**Distance to the site's neighbours and change in volume per atom of point defects in crystals that contain silicon, as calculated**

For 14 point defects in crystals that contain silicon we calculated the distance to the site's neighbours and change in volume per atom with PBEsol in VASP, and the table collects the results.

| crystal | crystal structure | defect | mean distance to neighbours (Å) | change in volume (%) |
|---|---|---|---|---|
| Si2PbC3 | P6_3mc | N-doped, cell of 36 atoms | 1.741 | -0.136 |
| SiGeSnN4 | Pm | Al-doped, cell of 28 atoms | 1.877 | 2.108 |
| Si5GeN8 | I-4 | 10% Al | 1.880 | 1.459 |
| Ta2Si3C5 | R3m | 11.1% Ga | 2.057 | 1.121 |
| Si5Ge7 | R3 | 7.14% N | 2.062 | -4.964 |
| Si3Ge5Sn2 | C2 | 6.67% C | 2.116 | -4.159 |
| CoNi2Si6 | P-3m1 | Zn-doped, cell of 36 atoms | 2.443 | 2.323 |
| SiGe3O8 | P2/m | 12.5% Cl | 2.561 | 27.711 |
| Zr4Co7Si6 | Im-3m | Pt-doped, cell of 34 atoms | 2.561 | 1.252 |
| NiRuSi2 | P2_1 | 12.5% Fe | 2.579 | -1.146 |
| PdPt3Si2Ge2 | Pm | 25% Ga | 2.639 | -0.598 |
| Si3Sn | R3m | 8.33% Bi | 2.708 | 4.787 |
| BaSi2 | Pnma | 6.25% Cl | 3.025 | -0.427 |
| CaIn2Si2 | P4mm | 25% La | 3.250 | 0.903 |

The distance to the site's neighbours is largest for CaIn2Si2 with 25% La (3.250 Å) and smallest for N-doped Si2PbC3 (1.741 Å). In this table there is no clear connection between the distance to the site's neighbours and the change in volume per atom.